The table below lists the entropy at 298 K, heat capacity at 300 K, Grüneisen parameter and longitudinal speed of sound of 7 crystals that contain sulfur, as calculated with PET-OMAD-S in UPET 0.3.1.

```
crystal,entropy at 298 K (J/(K·mol of atoms)),isobaric heat capacity at 300 K (J/(K·mol of atoms)),Grüneisen parameter at 300 K,longitudinal speed of sound (km/s)
Ba4SeS3 (Pm-3m),42.03,25,1.5,4.04
Sr2SeS (P4/mmm),37.97,24,1.4,4.57
Al2CuAgS4 (I-4),29.46,22,0.8,5.44
Ba2SeS (P4/mmm),43.61,25,1.7,3.82
CdHgSeS (P3m1),44.02,24,0.5,3.31
CaPb3S4 (Pm-3m),41.43,25,1.9,3.74
Na7LiS4 (P-43m),31.32,24,1.4,5.27
```

The highest longitudinal speed of sound in the table belongs to Al2CuAgS4 (5.44 km/s). The lowest belongs to CdHgSeS (3.31 km/s). A tendency is apparent: where the entropy at 298 K is higher, the longitudinal speed of sound is usually lower. The tendency is not followed by Ba4SeS3 and CaPb3S4. Here Ba4SeS3 has the higher entropy at 298 K, 42.03 J/(K·mol of atoms) compared with 41.43 J/(K·mol of atoms), while its longitudinal speed of sound of 4.04 km/s is higher than the value of 3.74 km/s for CaPb3S4. The 4 crystals that contain selenium have a mean longitudinal speed of sound of 3.94 km/s, compared with 4.82 km/s for the remaining crystals.